Computed density and volume per atom of crystals of two elements

This table gives computed density and volume per atom for 10 crystals of two elements. The calculations used MACE-MPA-0 as implemented in MACE. The mean atomic mass is not a computed result. It follows directly from the chemical formula.

| crystal | density (g/cm³) | mean atomic mass (u) | volume per atom (Å³) |
|---|---|---|---|
| Cs2S (P6_3/mmc) | 4.16 | 99 | 39.6 |
| Al2Pb (CdI2 type) | 6.33 | 87 | 22.9 |
| LaO (zinc blende) | 5.94 | 77 | 21.7 |
| ZnP2 (Pna2_1) | 3.52 | 42 | 20.0 |
| VSn2 (P6_222) | 8.01 | 96 | 19.9 |
| Mo2P3 (P-6m2) | 6.22 | 57 | 15.2 |
| Fe2Pt (C2/m) | 12.55 | 102 | 13.5 |
| TeO3 (Pnma) | 5.91 | 44 | 12.3 |
| Fe3W (Cu3Au type) | 12.55 | 88 | 11.6 |
| Li2O (antifluorite) | 1.96 | 10 | 8.4 |

Crystals with a higher mean atomic mass tend to have a higher density. The trend is not strict. Cs2S and Al2Pb run against this trend. Cs2S has the higher mean atomic mass (99 u against 87 u). Yet its density is lower (4.16 g/cm³ against 6.33 g/cm³).

Of Cs2S and Al2Pb, Cs2S has the heavier atoms, yet it is the less dense of the two. Its atoms take up more room, with a volume per atom of 39.6 Å³ against 22.9 Å³. Density is the mean atomic mass divided by the volume per atom. The larger volume per atom of Cs2S therefore accounts for the difference. Consider Al2Pb and Fe3W. Their mean atomic masses are close (87 u and 88 u). Their densities are clearly different (6.33 g/cm³ and 12.55 g/cm³).